**Crystals of space group P-4m2 and their calculated bulk modulus, Young's modulus and mean nearest-neighbour distance**

For this numerical experiment the bulk modulus, Young's modulus and mean nearest-neighbour distance of 11 crystals of space group P-4m2 were calculated with LDA, using SIESTA 5.4.2, and the results are collected in the following table.

```
crystal     bulk modulus (GPa)  Young's modulus (GPa)  mean nearest-neighbour distance (Å)
LiAgPbN2                 94.77                  94.27                               2.2566
HfTaC2                  215.24                 188.16                               2.0797
AlBN2                   279.79                 469.78                               1.6809
Si2GeSn                  72.05                 116.61                               2.4610
LiAgSnN2                106.47                 119.54                               2.1562
Cd2TeSe                  54.11                  39.90                               2.6679
FeCoTe2                  50.77                  73.77                               2.4525
SiC3                    295.33                 625.07                               1.6833
GaInN2                  160.91                 185.66                               2.0054
In3AuP2Te2               62.95                  53.58                               2.6062
LiAgGeN2                120.21                 146.15                               2.0141
```

The calculated bulk modulus reaches its largest value for SiC3, namely 295.33 GPa, and its smallest for FeCoTe2, namely 50.77 GPa. The bulk modulus and the Young's modulus broadly rise together: crystals whose bulk modulus is higher usually also have a higher Young's modulus.

One pair that departs from this trend is LiAgPbN2 and Si2GeSn. Although the bulk modulus of LiAgPbN2 is higher (94.77 GPa compared with 72.05 GPa), its Young's modulus of 94.27 GPa is lower than the 116.61 GPa found for Si2GeSn. The mean bulk modulus amounts to 55.94 GPa among the 3 crystals that contain tellurium and to 168.10 GPa among the remaining ones. In LiAgGeN2 120.21 GPa, LiAgSnN2 106.47 GPa, LiAgPbN2 94.77 GPa, where only one element changes from one member of its group to the next, the bulk modulus becomes smaller step by step. Calculations of this kind do not show whether all of these crystals can actually be made, and some of them exist only on paper.